For 13 films with (11-20) faces that contain nitrogen, the surface energy, band gap and mean nearest-neighbour distance were calculated with r2SCAN, using the unnamed plane-wave code, and are given in the following table.

```
crystal          crystal structure    film  surface energy (J/m²)  band gap (eV)  mean nearest-neighbour distance (Å)
MgGeN2(11-20)                 P3m1  12.8 Å                  1.174           1.06                               1.8547
ScAlGaN3(11-20)               P3m1   4.8 Å                  1.837           1.73                               1.8805
VMoN2(11-20)              P6_3/mmc   6.9 Å                  2.769           0.00                               2.0054
MoN(11-20)                P6_3/mmc   4.2 Å                  2.562           0.00                               2.0686
ScInN2(11-20)                 P3m1   8.9 Å                  1.623           1.55                               2.0737
Nb2CN(11-20)                  R-3m   7.9 Å                  2.853           0.00                               2.1023
HfWN2(11-20)                 P-6m2   8.7 Å                  2.647           0.00                               2.1180
WN(11-20)                  WC type   7.1 Å                  1.962           0.00                               2.1296
Re3N(11-20)                  P-6m2   5.6 Å                  3.778           0.00                               2.1348
TaNb2N3(11-20)               P-6m2   7.3 Å                  3.260           0.00                               2.1363
TaN(11-20)                 WC type   8.9 Å                  3.490           0.00                               2.1512
Ti2AlN(11-20)             P6_3/mmc   6.0 Å                  2.351           0.00                               2.1670
In2AsN(11-20)                 P3m1   7.7 Å                  0.276           0.55                               2.2357
```

With respect to the surface energy, the extremes are Re3N(11-20) at 3.778 J/m² and In2AsN(11-20) at 0.276 J/m². The band gap and the surface energy tend to move in opposite directions across the table. Of ScAlGaN3(11-20) and In2AsN(11-20), it is ScAlGaN3(11-20) that has the larger band gap (1.73 eV, against 0.55 eV for In2AsN(11-20)). Its surface energy, however, is higher: 1.837 J/m² against 0.276 J/m².